### The outward shift of the neighbours and maximum atomic spin moment of point defects in crystals that contain scandium

Below are 12 point defects in crystals that contain scandium with their outward shift of the neighbours and maximum atomic spin moment, each calculated with PBEsol using the unnamed plane-wave code.

```
crystal       crystal structure                                      defect  mean outward shift of neighbours (Å)  max. spin moment of an atom (μB)
Sc2MnPt9                 P4/mmm  Pt vacancy (site 4 of 4), cell of 23 atoms                                 -0.03                              3.82
ScNbGe2O8                   I-4  Ge vacancy (site 1 of 2), cell of 23 atoms                                  0.10                              0.59
ScAl2GaN4                    Pm  Al vacancy (site 2 of 2), cell of 31 atoms                                  0.25                              0.51
Sc2Zn2GaInO8                 Cm  Sc vacancy (site 1 of 2), cell of 27 atoms                                  0.16                              0.51
ScInN2                       Cm  Sc vacancy (site 2 of 3), cell of 35 atoms                                  0.24                              0.50
Sc2AlGaO6                    Cm  Sc vacancy (6-fold site), cell of 29 atoms                                  0.19                              0.44
Sc2TiSiO7                    Cm                Sc vacancy, cell of 32 atoms                                  0.25                              0.41
ScGa2InO6                    R3                Sc vacancy, cell of 39 atoms                                  0.15                              0.39
ScAlO3                      R3c                Sc vacancy, cell of 39 atoms                                  0.18                              0.38
ScZnInO4                    R3m                Zn vacancy, cell of 48 atoms                                  0.33                              0.26
ScAl3Ga2N6                   Cm   N vacancy (site 3 of 6), cell of 35 atoms                                 -0.03                              0.12
ScAlN2                   Pna2_1   N vacancy (site 2 of 2), cell of 31 atoms                                  0.01                              0.08
```

Knowing the outward shift of the neighbours of a crystal here tells you little about its maximum atomic spin moment. Averaged over the 7 crystals that contain oxygen, the outward shift of the neighbours is 0.19 Å. For the rest of the table it is 0.09 Å.